Calculations with LDA, performed in SIESTA, provide the formation energy, minimum direct gap and volume per atom of 15 crystals of space group R3m, which are shown in the table. While the other quantities were calculated, the mean atomic mass is obtained simply from the formula. LDA usually gives volumes slightly smaller than measured ones, and so densities that are slightly too high.

| crystal | formation energy (eV/atom) | minimum direct gap (eV) | mean atomic mass (u) | volume per atom (Å³) |
|---|---|---|---|---|
| ScBiO3 | −2.70 | 3.0 | 60 | 13.8 |
| LiGaNCl | −1.27 | 2.7 | 32 | 12.6 |
| AlGaIn2P4 | −0.32 | 0.8 | 56 | 22.6 |
| InBi2SbS6 | −0.51 | 0.4 | 85 | 23.4 |
| InCdPS | −0.45 | 0.8 | 73 | 24.6 |
| Ti2BrN2Cl | −2.03 | 1.1 | 40 | 14.7 |
| Zn5Se2S3 | −0.75 | 1.6 | 58 | 20.2 |
| Zn3AlInO6 | −2.28 | 1.6 | 39 | 11.1 |
| InAlSb2 | −0.12 | 0.5 | 96 | 31.1 |
| GaAlP2 | −0.50 | 1.8 | 40 | 20.1 |
| SiSnC2 | 0.43 | 2.2 | 43 | 13.0 |
| Ga5AsP4 | −0.38 | 1.3 | 55 | 20.4 |
| Ga4InAsP4 | −0.32 | 0.8 | 59 | 21.4 |
| Hf2BrN2Cl | −2.35 | 2.4 | 83 | 16.7 |
| MgZnO2 | −2.44 | 1.9 | 30 | 11.5 |

As a rule, though not without exceptions, the crystals whose volume per atom is larger are those whose minimum direct gap is smaller. A case that does not fit is that of Hf2BrN2Cl and Zn3AlInO6. The volume per atom is 16.7 Å³ for Hf2BrN2Cl and 11.1 Å³ for Zn3AlInO6, and the minimum direct gap is 2.4 eV and 1.6 eV, so the crystal with the larger volume per atom here has the larger minimum direct gap. Likewise, ScBiO3 has a larger volume per atom than MgZnO2 (13.8 Å³ and 11.5 Å³, respectively), and yet its minimum direct gap is larger, with 3.0 eV compared with 1.9 eV. The values of volume per atom span the interval between Zn3AlInO6, at 11.1 Å³, and InAlSb2, at 31.1 Å³. Averaged over the 3 crystals that contain oxygen, the volume per atom is 12.1 Å³. For the remaining crystals the mean is 20.1 Å³.